This table gives calculated values of minimum optical phonon frequency, band gap and static permittivity for 6 crystals of space group R-3m. The calculations were done with r2SCAN+D3(BJ) in the unnamed plane-wave code.

```
crystal,min. optical phonon at Γ (cm⁻¹),band gap (eV),static relative permittivity
Cs2O,53.1,1.533,11
ScAuO2,112.5,2.201,13
CuScO2,137.6,2.458,12
CdCN2,201.2,2.827,11
CdCl2,134.6,4.160,6
BaTiF6,-44.7,5.054,10
```

In most cases, a crystal whose band gap is larger has a lower static permittivity. Compare CuScO2 with Cs2O. Although CuScO2 has the larger band gap of the two (2.458 eV and 1.533 eV), its static permittivity of 12 is higher than the 11 of Cs2O. Of the crystals in the table, ScAuO2 has the highest static permittivity, at 13, and CdCl2 has the lowest, at 6. Among the crystals in the table, 3 contain oxygen. Their mean static permittivity is 12, whereas the mean for the others is 9. A word on reading the table: phonon frequencies listed as negative are really imaginary frequencies. Whenever one appears, the structure is not stable in this form.